The workflow computed maximum shift of a host atom and maximum gap near the Fermi level for 10 lithium interstitials. It used r2SCAN as the method and VASP as the program. The results are collected in the following table.

| crystal | crystal structure | defect | max. shift of a host atom (Å) | max. gap near the Fermi level (eV) |
|---|---|---|---|---|
| Si3GeO8 | Cmmm | Li interstitial, cell of 25 atoms | 0.160 | 4.7 |
| MgO | wurtzite | Li interstitial, cell of 49 atoms | 0.216 | 4.2 |
| Zr3TiO8 | I-42m | Li interstitial, cell of 25 atoms | 0.198 | 3.4 |
| ZrTiPb2O6 | P4mm | Li interstitial, cell of 31 atoms | 0.529 | 2.5 |
| CdZnS2 | P3m1 | Li interstitial, cell of 37 atoms | 0.148 | 1.9 |
| AlGa2P3 | Imm2 | Li interstitial, cell of 31 atoms | 0.069 | 1.8 |
| GaAlP2 | R3m | Li interstitial, cell of 33 atoms | 0.064 | 1.8 |
| ZrSO | P4/nmm | Li interstitial, cell of 25 atoms | 0.096 | 1.4 |
| B5As2P3 | R3m | Li interstitial, cell of 41 atoms | 0.056 | 1.2 |
| Ga3Sb2As | I-4m2 | Li interstitial, cell of 31 atoms | 0.116 | 0.3 |

In this table, a larger maximum gap near the Fermi level tends to go with a larger maximum shift of a host atom. The tendency has exceptions. The Li interstitial in Si3GeO8 and the Li interstitial in ZrTiPb2O6 are an example of an exception. Although the maximum gap near the Fermi level of the Li interstitial in Si3GeO8 is larger, at 4.7 eV against 2.5 eV, its maximum shift of a host atom is smaller, at 0.160 Å against 0.529 Å. The comparison of the Li interstitial in GaAlP2 with the Li interstitial in Ga3Sb2As gives another exception. The Li interstitial in GaAlP2 reaches the larger maximum gap near the Fermi level of the two, with 1.8 eV for the Li interstitial in GaAlP2 and 0.3 eV for the Li interstitial in Ga3Sb2As. For maximum shift of a host atom, the value of the Li interstitial in GaAlP2 is smaller, with 0.064 Å for the Li interstitial in GaAlP2 and 0.116 Å for the Li interstitial in Ga3Sb2As. Of the crystals in the table, 5 contain oxygen. Their mean maximum gap near the Fermi level is 3.2 eV. For the rest the mean is 1.4 eV. The largest maximum gap near the Fermi level in the table is that of the Li interstitial in Si3GeO8, 4.7 eV. The smallest is that of the Li interstitial in Ga3Sb2As, 0.3 eV.